For this table we took 10 crystals of space group P-43m that contain arsenic and ran PBE calculations in GPAW to get their band gaps. We did not relax the structures in these runs. That had been done beforehand with PBEsol. The mean atomic mass was simply worked out from each formula and was not part of the calculated results.

\begin{tabular}{lrr}
\hline
crystal & band gap (eV) & mean atomic mass (u) \\
\hline
Al3InAs4 & 1.400 & 61.93 \\
Al4As3P & 1.369 & 45.46 \\
Al4AsP3 & 1.302 & 34.47 \\
AlB3As4 & 0.913 & 44.89 \\
Ga4As3P & 0.865 & 66.83 \\
Al4Sb3As & 0.830 & 68.52 \\
Al3BAs4 & 0.577 & 48.93 \\
Ga3InAs4 & 0.205 & 77.96 \\
Ga4Sb3As & 0.000 & 89.89 \\
GaIn3As4 & 0.000 & 89.23 \\
\hline
\end{tabular}

As a tendency rather than a strict rule, the crystals with the larger band gaps had the lower mean atomic masses. Take Al3InAs4 and AlB3As4. Al3InAs4 had a larger band gap (1.400 eV vs. 0.913 eV) but a higher mean atomic mass (61.93 u vs. 44.89 u), which went against the trend. We grouped together the 4 crystals that contain gallium. Their band gap averaged 0.268 eV, while the other crystals averaged 1.065 eV.

Band gaps from PBE tend to be smaller than the measured ones.